### Calculation of mean nearest-neighbour distance and elastic constant C11 for crystals of two elements

Calculations were carried out with UPET 0.3.1 at the PET-MAD-S 1.6 level for 20 crystals of two elements. The mean nearest-neighbour distance and elastic constant C11 obtained are listed below.

| crystal | structure | mean nearest-neighbour distance (Å) | C11 (GPa) |
|---|---|---|---|
| RhRu3 | P-6m2 | 2.643 | 460.87 |
| GaN | rock salt | 2.110 | 367.47 |
| PtP2 | Pa-3 | 2.255 | 354.20 |
| YB2 | P6/mmm | 2.180 | 316.82 |
| TaP | I4_1md | 2.526 | 298.73 |
| NbCu2 | P6_422 | 2.574 | 255.72 |
| NbAu3 | P4/mmm | 2.885 | 208.17 |
| InPd2 | P6_3/mmc | 2.685 | 191.76 |
| Ge3C | P-4m2 | 2.159 | 176.48 |
| Al5Pd | I4/mcm | 2.596 | 158.54 |
| GaS | rock salt | 2.599 | 128.75 |
| SiGe5 | P-3m1 | 2.429 | 126.22 |
| InAg5 | R32 | 2.931 | 119.29 |
| ScCd | CsCl type | 3.059 | 88.33 |
| HgTe | wurtzite | 2.840 | 59.25 |
| AgTe | zinc blende | 2.709 | 48.51 |
| NaBr | rock salt | 2.975 | 47.62 |
| LiAg | CsCl type | 2.727 | 46.75 |
| TlCl | CsCl type | 3.325 | 45.64 |
| Cs2S | P6_3/mmc | 3.538 | 34.30 |

Crystals with a higher elastic constant C11 tend to have a smaller mean nearest-neighbour distance. A departure from this tendency is seen for RhRu3 and Ge3C. Although the elastic constant C11 of RhRu3 (460.87 GPa) is higher than that of Ge3C (176.48 GPa), its mean nearest-neighbour distance is larger, at 2.643 Å against 2.159 Å.

A mean elastic constant C11 of 71.52 GPa is obtained for the 3 crystals that contain silver, compared with 195.23 GPa for the rest. The highest elastic constant C11 in the table is found for RhRu3 (460.87 GPa), and the lowest for Cs2S (34.30 GPa).